The table lists density of states near the Fermi level, change in volume per atom and distance to the site's neighbours for 10 point defects in crystals that contain hafnium. All values were calculated with LDA in Quantum ESPRESSO.

```
crystal    crystal structure                      defect  DOS within 0.4 eV of the Fermi level (states/eV per atom)  change in volume (%)  mean distance to neighbours (Å)
HfWN                    P31m                     16.7% C                                                      0.302                  0.52                            2.154
HfN                rock salt   V-doped, cell of 32 atoms                                                      0.300                 -1.28                            2.209
Hf2VN3                 P-3m1                      25% Zr                                                      0.517                  0.45                            2.238
Hf4Nb2CN5              P-3m1                       20% O                                                      0.283                  0.14                            2.259
Zr2Hf5N7                Immm                     14.3% O                                                      0.311                 -0.10                            2.274
Hf2InC              P6_3/mmc                       25% B                                                      0.357                  1.67                            2.285
ZrHf5N6                P-6m2                     16.7% B                                                      0.347                  3.20                            2.305
HfMoCN                  P3m1                      25% Sn                                                      0.406                  4.49                            2.331
Hf3CN2                P6_322                      25% Se                                                      0.244                 10.23                            2.501
HfTi3Si8                C222  Mg-doped, cell of 24 atoms                                                      0.349                  1.73                            2.787
```

Change in volume per atom and distance to the site's neighbours go together, as a rule. A larger change in volume per atom mostly comes with a larger distance to the site's neighbours. Compare HfWN with 16.7% C with Zr2Hf5N7 with 14.3% O. The change in volume per atom is 0.52 % for HfWN with 16.7% C and -0.10 % for Zr2Hf5N7 with 14.3% O. The distance to the site's neighbours is 2.154 Å and 2.274 Å. So HfWN with 16.7% C has the larger change in volume per atom and yet the smaller distance to the site's neighbours.